I calculated the work function and density of states near the Fermi level of 9 films with (100) faces that contain silicon with LDA, using SIESTA 5.4.2, and collect the results in the table below. For the geometries, I used structures relaxed beforehand with a different method, PBEsol.

```
crystal	crystal structure	film	work function (eV)	DOS within 0.2 eV of the Fermi level (states/eV per atom)
Ni2SiGe(100)	P2_1	13.7 Å	4.72	0.4
CoNiSi4(100)	Pmmn	5.6 Å	4.97	0.5
HfSi(100)	Pnma	10.3 Å	2.68	0.5
ZrCuSi2(100)	P4/nmm	3.7 Å	4.70	0.7
Ca5Co6Pd4Si10(100)	–	10 Å, Pd at the surface	4.05	0.6
CoNiSi2(100)	Pmn2_1	6.3 Å	4.80	0.5
Ni4SiGe(100)	Pmn2_1	5.6 Å	4.98	0.7
Ti2SiC(100)	Imm2	7.3 Å	4.10	1.0
ZrNiSi2(100)	Pmn2_1	5.8 Å	4.18	0.6
```

I find the largest work function for Ni4SiGe(100) (4.98 eV) and the smallest work function for HfSi(100) (2.68 eV). Knowing the density of states near the Fermi level of a crystal here gives no clear indication of its work function. I find a mean work function of 4.73 eV for the 5 crystals that contain nickel, and of 3.88 eV for the rest.